# Density and mean nearest-neighbour distance for a set of crystals of space group Fmm2

The table below lists the density and mean nearest-neighbour distance of 16 crystals of space group Fmm2, as calculated with LDA in SIESTA. The mean atomic mass requires no calculation of the kind described above, since it is fixed by the formula.

| crystal | density (g/cm³) | mean nearest-neighbour distance (Å) | mean atomic mass (u) |
|---|---|---|---|
| AlB6AsN6 | 2.863 | 1.4958 | 17.9 |
| AlB2N3 | 2.627 | 1.5135 | 15.1 |
| ScB2N3 | 3.186 | 1.5435 | 18.1 |
| B2SbN3 | 4.693 | 1.5668 | 30.9 |
| SiC3 | 3.196 | 1.6487 | 16.0 |
| BP | 2.147 | 1.8583 | 20.9 |
| ZnSn3O4 | 6.146 | 2.0668 | 60.7 |
| TaNb7N8 | 9.296 | 2.2001 | 59.0 |
| ZnCu2GeSe2S2 | 5.143 | 2.2920 | 60.9 |
| ZnCu2SnSe2S2 | 5.304 | 2.3236 | 66.7 |
| ZnCu2PbSe2S2 | 5.968 | 2.3436 | 77.7 |
| ZnAg2GeSe2S2 | 5.358 | 2.3597 | 72.0 |
| ZnAu2GeSe2S2 | 7.010 | 2.3615 | 94.3 |
| TiAg4Se2S2 | 6.051 | 2.4013 | 77.9 |
| ZrTa2NbSi2 | 10.319 | 2.6064 | 100.4 |
| Pb2Se3S | 7.471 | 2.6083 | 113.9 |

On the whole, crystals with a higher mean atomic mass also have a larger mean nearest-neighbour distance. One exception is ScB2N3. Its mean atomic mass of 18.1 u exceeds the 16.0 u of SiC3, while its mean nearest-neighbour distance, at 1.5435 Å, is smaller than that of SiC3, at 1.6487 Å. The volumes from LDA are usually a little smaller than the measured values, and the densities correspondingly a little too high.